## Density, maximum zone-centre phonon frequency without LO shift and mean nearest-neighbour distance across crystals of three elements

Here are 12 crystals of three elements with their density, maximum zone-centre phonon frequency without LO shift and mean nearest-neighbour distance. These values come from GFN1-xTB calculations run in tblite. Keep in mind that the mean atomic mass comes from the formula, not from the calculations.

```
crystal            mean atomic mass (u)  density (g/cm³)  max. phonon at Γ, no LO shift (cm⁻¹)  mean nearest-neighbour distance (Å)
Ti3SiC4 (P-43m)                      27              3.9                                737.84                                 1.92
B5SbP4 (Imm2)                        30              3.9                                770.50                                 1.99
AlB5As6 (Amm2)                       44              4.0                                945.36                                 1.97
Si4GeSn (P3m1)                       51              3.5                                426.92                                 2.44
Si5Ge6Sn (Cm)                        58              4.0                                341.82                                 2.46
Al3Ga2As5 (R3m)                      60              4.4                                359.09                                 2.44
Al3SbAs4 (P-43m)                     63              4.4                                321.39                                 2.46
Si5Ge2Sn3 (R3m)                      64              4.2                                398.70                                 2.50
TiMo3Se8 (Pmm2)                      81              6.7                                285.42                                 2.57
TaW3S8 (Pmm2)                        82              8.1                                446.39                                 2.41
Ge5Sn4C (R3m)                        85              5.6                                582.67                                 2.41
ZnPb4Se5 (I4/mmm)                   129              8.4                                169.34                                 2.90
```

In this set, ZnPb4Se5 has the largest mean nearest-neighbour distance, 2.90 Å, and Ti3SiC4 the smallest, 1.92 Å. There is a general tendency for the maximum zone-centre phonon frequency without LO shift to be lower when the mean nearest-neighbour distance is larger, but it is a tendency, not a strict rule. Compare Si5Ge2Sn3 with Si5Ge6Sn. Although Si5Ge2Sn3 has the larger mean nearest-neighbour distance, 2.50 Å against 2.46 Å, its maximum zone-centre phonon frequency without LO shift of 398.70 cm⁻¹ is higher than that of Si5Ge6Sn, 341.82 cm⁻¹.